**Maximum atomic spin moment and volume per atom of crystals of space group P-6m2 that contain gold**

For 10 crystals of space group P-6m2 that contain gold, the maximum atomic spin moment and volume per atom were calculated with PBE in VASP 6.6.1, and the results are collected in the table.

| crystal | max. spin moment of an atom (μB) | volume per atom (Å³) |
|---|---|---|
| AlGa3Ni6Au6 | 0.0 | 14.50 |
| Sr4Ni3Au6Hg13 | 0.0 | 24.14 |
| In2Co2AgAu | 1.5 | 17.27 |
| CoAu2Sn | 1.9 | 20.36 |
| V2CuAuTe4 | 2.1 | 27.87 |
| Sr4In13Fe3Au6 | 2.4 | 24.14 |
| NdFeAuSi3 | 3.1 | 16.50 |
| NdCoAuSi3 | 3.1 | 16.57 |
| NdAuIrSi3 | 3.1 | 17.55 |
| NdNiAuSi3 | 3.1 | 16.95 |

Among these crystals, the volume per atom is largest for V2CuAuTe4 and smallest for AlGa3Ni6Au6, at 27.87 Å³ and 14.50 Å³ respectively. The maximum atomic spin moment does not follow the volume per atom in any clear way for these crystals. The volume per atom does not settle the maximum atomic spin moment, as In2Co2AgAu and NdNiAuSi3 show. Their volume per atom is close (17.27 Å³ against 16.95 Å³), while their maximum atomic spin moment is 1.5 μB against 3.1 μB.

The densities may be slightly too low, since PBE usually gives volumes a little larger than measured.